**Point defects in crystals that contain palladium: density of states near the Fermi level, distance to the site's neighbours and change in volume per atom**

The table lists the density of states near the Fermi level, distance to the site's neighbours and change in volume per atom of 9 point defects in crystals that contain palladium. All values were calculated with PBEsol in the unnamed plane-wave code.

| crystal | crystal structure | defect | DOS within 0.4 eV of the Fermi level (states/eV per atom) | mean distance to neighbours (Å) | change in volume (%) |
|---|---|---|---|---|---|
| Pd2Si | P-62m | 5.56% Ge | 0.21 | 2.62 | 0.4 |
| Co2PdPtSi4 | Pm | Zn-doped, cell of 32 atoms | 0.28 | 2.57 | 1.4 |
| NiCuPd4Sn2 | Pmmm | 25% Pt | 0.39 | 2.77 | 0.4 |
| PdTe2 | CdI2 type | 16.7% I | 0.54 | 2.78 | 2.5 |
| GaNiPdAs | Pmn2_1 | Ag-doped, cell of 32 atoms | 0.35 | 2.70 | 0.8 |
| Pd2PtIrSi4 | Pm | 12.5% Cd | 0.24 | 2.74 | 1.7 |
| Co3PdSi4 | R3 | Al-doped, cell of 32 atoms | 0.39 | 2.62 | 2.3 |
| Co3PdSi3Ge | R3 | Zn-doped, cell of 32 atoms | 0.33 | 2.63 | −0.3 |
| AlPd | P2_13 | Au-doped, cell of 32 atoms | 0.21 | 2.81 | 0.6 |

In this table the distance to the site's neighbours and the density of states near the Fermi level show no clear relation. Take the 3 crystals that contain cobalt. Their distances to the site's neighbours average 2.61 Å. The remaining crystals average 2.74 Å. The distance to the site's neighbours ranges from 2.57 Å for Zn-doped Co2PdPtSi4 to 2.81 Å for Au-doped AlPd.